Mean nearest-neighbour distance and density of states near the Fermi level of crystals that contain sulfur

Logged here are 7 crystals that contain sulfur with their mean nearest-neighbour distance and density of states near the Fermi level, computed at the revTPSS level using VASP.

| crystal | mean nearest-neighbour distance (Å) | DOS within 0.2 eV of the Fermi level (states/eV per atom) |
|---|---|---|
| LuS (rock salt) | 2.674 | 0.409 |
| PtGeTeS (R3m) | 2.627 | 0.515 |
| KTaS3 (cubic perovskite) | 2.624 | 0.335 |
| NaTiS2 (R-3m) | 2.559 | 0.615 |
| CrS (NiAs type) | 2.414 | 0.668 |
| NiCu2PbS4 (I-4) | 2.274 | 0.635 |
| Ni2SeS (P3m1) | 2.188 | 0.835 |

There is a general tendency in the table for a higher density of states near the Fermi level to go with a smaller mean nearest-neighbour distance, although it does not hold for every pair. LuS goes against this: its density of states near the Fermi level is higher than that of KTaS3 (0.409 states/eV per atom against 0.335 states/eV per atom), yet its mean nearest-neighbour distance is larger (2.674 Å against 2.624 Å). The highest density of states near the Fermi level in the table belongs to Ni2SeS (0.835 states/eV per atom), and the lowest to KTaS3 (0.335 states/eV per atom).